### Table: effective hole mass, minimum direct gap and effective electron mass for crystals that contain aluminium

The table below lists the effective hole mass, minimum direct gap and effective electron mass of 9 crystals that contain aluminium, which I calculated with rSCAN in VASP. The geometries used here come from an earlier relaxation with PBEsol, which is a different method.

| crystal | structure | hole mass (mₑ) | minimum direct gap (eV) | electron mass (mₑ) |
|---|---|---|---|---|
| Al2Ga3Sb5 | Imm2 | 0.1 | 0.9 | 0.134 |
| Al2Ga3As5 | Imm2 | 0.2 | 1.5 | 0.090 |
| Al2InAsP2 | P3m1 | 0.3 | 1.6 | 0.344 |
| AlGa2P2N | Cm | 0.5 | 0.8 | 0.164 |
| Al3Ga4N7 | R3m | 0.7 | 2.9 | 0.236 |
| LuYAl2O6 | Fm-3m | 0.8 | 3.5 | 0.467 |
| Sr3NbAlO7 | I4mm | 1.3 | 1.0 | 0.422 |
| AlGaIn2O6 | P-6m2 | 1.9 | 2.8 | 0.259 |
| La5AlO9 | R3 | 4.9 | 4.4 | 3.211 |

If I compare two crystals from the table, the one with the larger effective electron mass more often than not has the larger minimum direct gap. Compare Sr3NbAlO7 and Al3Ga4N7. The effective electron mass is 0.422 mₑ for Sr3NbAlO7 and 0.236 mₑ for Al3Ga4N7, the minimum direct gap 1.0 eV and 2.9 eV. Here the crystal with the larger effective electron mass has the smaller minimum direct gap, contrary to the trend. Of the crystals in the table, 4 contain oxygen. Their mean minimum direct gap is 2.9 eV, against 1.5 eV for the remaining ones. Keep in mind that some of these crystals exist only on paper, and calculations like these do not show which of them can be made.